## Computed values for crystals that contain molybdenum: maximum atomic spin moments

Calculations with HSE06, performed in the unnamed code, provide the maximum atomic spin moments of 10 crystals that contain molybdenum, which are shown in the table. Structural relaxation was done separately, with PBE, before the properties were calculated. The column for mean atomic mass comes from the chemical formula alone and not from the calculations.

| crystal | structure | max. spin moment of an atom (μB) | mean atomic mass (u) |
|---|---|---|---|
| TiMn2MoO6 | R3 | 4.076 | 34.97 |
| Ba2CoMoO6 | Fm-3m | 2.717 | 52.55 |
| ZrCrMoN3 | P3m1 | 2.438 | 46.87 |
| Cs2LiMoF6 | Fm-3m | 1.780 | 48.27 |
| Cs2NaMoF6 | Fm-3m | 1.768 | 49.87 |
| Ta2VMoO8 | Cm | 1.704 | 53.07 |
| ZrHfMo2O8 | P2/m | 1.299 | 49.13 |
| Cs2CdMoF6 | Fm-3m | 1.181 | 58.82 |
| Cs2ZnMoF6 | Fm-3m | 1.148 | 54.11 |
| Cs2HgMoF6 | Fm-3m | 1.136 | 67.63 |

A larger maximum atomic spin moment usually goes together with a lower mean atomic mass in this table. A case that does not fit is that of Ba2CoMoO6 and Cs2LiMoF6. The maximum atomic spin moment is 2.717 μB for Ba2CoMoO6 and 1.780 μB for Cs2LiMoF6, and the mean atomic mass is 52.55 u and 48.27 u, so the crystal with the larger maximum atomic spin moment here has the higher mean atomic mass. Little separates Cs2ZnMoF6 and Cs2HgMoF6 in maximum atomic spin moment (1.148 μB and 1.136 μB), but their mean atomic mass clearly differs, at 54.11 u and 67.63 u respectively. Of the crystals listed, 5 contain fluorine. Their mean maximum atomic spin moment is 1.403 μB, while the mean for all others is 2.447 μB. The maximum atomic spin moment does not change in one direction along the series Cs2ZnMoF6 1.148 μB, Cs2CdMoF6 1.181 μB, Cs2HgMoF6 1.136 μB, even though only one element is replaced by the next one down its group.